## The Young's modulus, mean nearest-neighbour distance, density and longitudinal speed of sound of crystals that contain oxygen, as calculated

For 13 crystals that contain oxygen, the Young's modulus, mean nearest-neighbour distance, density and longitudinal speed of sound were calculated with PBEsol, using the unnamed plane-wave code, and are collected in the following table.

```
crystal             structure  Young's modulus (GPa)  mean nearest-neighbour distance (Å)  density (g/cm³)  longitudinal speed of sound (km/s)
WMoSn2O10                  Pm                     29                                1.845             4.99                                2.69
Ac4Br3ClO4               I4mm                     84                                2.751             7.81                                3.69
TlHO2                    Pa-3                    115                                1.482             9.35                                4.53
Mg2Pt3O8               P6_3mc                    148                                2.001             8.60                                4.98
MgZnCd2O4               P-4m2                     75                                2.033             5.69                                5.19
Ba2TlRuO6               Fm-3m                    155                                2.169             7.86                                5.19
WTeO6                     R32                    206                                1.908             6.89                                5.48
GeO                 rock salt                     93                                2.349             5.68                                5.50
Ba2TaRuO6               Fm-3m                    247                                2.165             8.32                                6.17
LuInSi2O7                  C2                    166                                1.731             5.64                                6.50
MgZn3SiSnO8               R3m                    147                                1.878             5.55                                6.61
Ti2GeSnO8                Immm                    271                                1.927             5.43                                8.08
VAlO3        cubic perovskite                    287                                1.942             4.53                                8.90
```

The Young's modulus and the longitudinal speed of sound broadly rise together: the crystals with a higher Young's modulus mostly have a higher longitudinal speed of sound. Against this tendency, WTeO6 has a higher Young's modulus than MgZn3SiSnO8 (206 GPa against 147 GPa) and still a lower longitudinal speed of sound (5.48 km/s against 6.61 km/s).

Another case of this kind is given by Mg2Pt3O8 and GeO. The Young's modulus of Mg2Pt3O8 is higher, at 148 GPa against 93 GPa, but the longitudinal speed of sound of Mg2Pt3O8 is lower, with 4.98 km/s compared with 5.50 km/s for GeO. The longitudinal speed of sound ranges from 2.69 km/s for WMoSn2O10 to 8.90 km/s for VAlO3.